The following table gives calculated values of density of states near the Fermi level, energy above the bulk, mean nearest-neighbour distance and layer spacing for 8 sheets that contain selenium. The calculations were carried out in VASP at the PBE+D3(BJ) level.

| crystal | form | DOS within 0.2 eV of the Fermi level (states/eV per atom) | energy above the bulk (J/m²) | mean nearest-neighbour distance (Å) | layer spacing (Å) |
|---|---|---|---|---|---|
| HgSnTeSe | 4 layers | 0.17 | 0.369 | 2.786 | 7.9754 |
| NbSbSe4 | 3 layers | 0.19 | 0.459 | 2.608 | 5.8468 |
| HfSnTeSe3 | 2 layers | 0.22 | 0.393 | 2.718 | 6.3207 |
| Hf2TiTe3Se3 | 2 layers | 0.26 | 0.508 | 2.679 | 6.3510 |
| TiSe2 | 4 layers | 0.31 | 0.606 | 2.542 | 5.9114 |
| HgSnSe3 | 3 layers | 0.46 | 0.428 | 2.724 | 9.2538 |
| Mo3Se4 | 2 layers | 0.59 | 0.615 | 2.535 | 14.5550 |
| Fe4Te3Se | 2 layers | 0.62 | 0.608 | 2.473 | 6.2504 |

As a rule, though not without exceptions, the crystals with a larger mean nearest-neighbour distance are those with a lower energy above the bulk. An exception to the trend appears when Hf2TiTe3Se3 is compared with NbSbSe4. The mean nearest-neighbour distance of Hf2TiTe3Se3, 2.679 Å, is larger than that of NbSbSe4, 2.608 Å, and still its energy above the bulk is higher, 0.508 J/m² against 0.459 J/m². The mean nearest-neighbour distance of HgSnTeSe, 2.786 Å, is the largest in the set, whereas that of Fe4Te3Se, 2.473 Å, is the smallest.